The table below lists the work function and surface energy of 7 films with (001) faces, as calculated with WC in SIESTA.

\begin{tabular}{lrrrr}
\hline
crystal & crystal structure & film & work function (eV) & surface energy (J/m²) \\
\hline
PdSi(001) & Pnma & 12.3 Å & 4.57 & 1.890 \\
AgW2(001) & Fmmm & 6.9 Å & 5.44 & 4.160 \\
TiAl2(001) & I4\_1/amd & 6.0 Å & 4.03 & 1.842 \\
VNi2(001) & Immm & 7.5 Å & 4.47 & 3.405 \\
MoO2(001) & P4\_2/mnm & 4.0 Å & 3.24 & 1.762 \\
SrSi2(001) & P4\_332 & 8.1 Å & 3.36 & 0.991 \\
VO2(001) & P4\_2/mnm & 4.2 Å & 4.57 & 1.784 \\
\hline
\end{tabular}

The table showed a tendency for the surface energy to be higher in crystals where the work function was larger. Compared with VNi2(001), VO2(001) had a larger work function, 4.57 eV against 4.47 eV, and yet a lower surface energy, 1.784 J/m² against 3.405 J/m², contrary to the tendency. Of the crystals in the table, AgW2(001) had the largest work function, at 5.44 eV, and MoO2(001) the smallest, at 3.24 eV.